The band gaps given below for 9 crystals that contain hydrogen were obtained from r2SCAN calculations performed with VASP. Unlike the other columns, the mean atomic mass is obtained from the formula alone and not from the calculations.

```
crystal           mean atomic mass (u)  band gap (eV)
Ta2H (P-4m2)                    120.97           0.00
HCl (I4/mmm)                     18.23           2.99
MgH2 (rutile)                     8.77           4.46
Ti2H3 (P4_2/mcm)                 19.75           0.00
Hg8H (R-3m)                     178.41           0.00
H7N2F (Pca2_1)                    5.41           5.41
NaH (CsCl type)                  12.00           1.60
BH12C3N (R3m)                     4.29           6.86
Ti4H3 (P-42m)                    27.78           0.00
```

There is a general tendency for the mean atomic mass to decrease as the band gap increases. The trend does not hold for HCl and NaH. The band gap is larger for HCl (2.99 eV) than for NaH (1.60 eV), but the mean atomic mass of HCl, 18.23 u, is higher than the 12.00 u of NaH.